# Data on change in volume per atom and distance to the site's neighbours for tin-doped crystals

Listed below are 11 tin-doped crystals with their change in volume per atom and distance to the site's neighbours, all calculated with PET-OMat-S in UPET.

| crystal | crystal structure | defect | change in volume (%) | mean distance to neighbours (Å) |
|---|---|---|---|---|
| BAs | zinc blende | Sn-doped, cell of 54 atoms | 3.435 | 2.4419 |
| Ga3In4AsP6 | Cm | Sn-doped, cell of 28 atoms | 2.725 | 2.6820 |
| AlGa2Sb2As | Imm2 | Sn-doped, cell of 30 atoms | 1.988 | 2.7865 |
| Al4CuPt | I422 | Sn-doped, cell of 24 atoms | 1.880 | 3.1001 |
| GaInAg2Te4 | I-4 | Sn-doped, cell of 40 atoms | 1.379 | 2.8759 |
| GaCuSe2 | P3m1 | Sn-doped, cell of 36 atoms | 1.117 | 2.9300 |
| Ba2LaTaO6 | R-3 | Sn-doped, cell of 40 atoms | 0.636 | 2.1031 |
| Al4SbAs3 | P-43m | Sn-doped, cell of 32 atoms | 0.448 | 2.6023 |
| In6SbAs2P3 | P31m | Sn-doped, cell of 36 atoms | 0.351 | 2.6766 |
| Sc2AlInO6 | R3 | Sn-doped, cell of 40 atoms | 0.288 | 2.1220 |
| PbTe | rock salt | Sn-doped, cell of 32 atoms | −0.359 | 3.2299 |

Values of change in volume per atom range from −0.359 % for Sn-doped PbTe up to 3.435 % for Sn-doped BAs. Comparing change in volume per atom with distance to the site's neighbours across the entries reveals no clear pattern.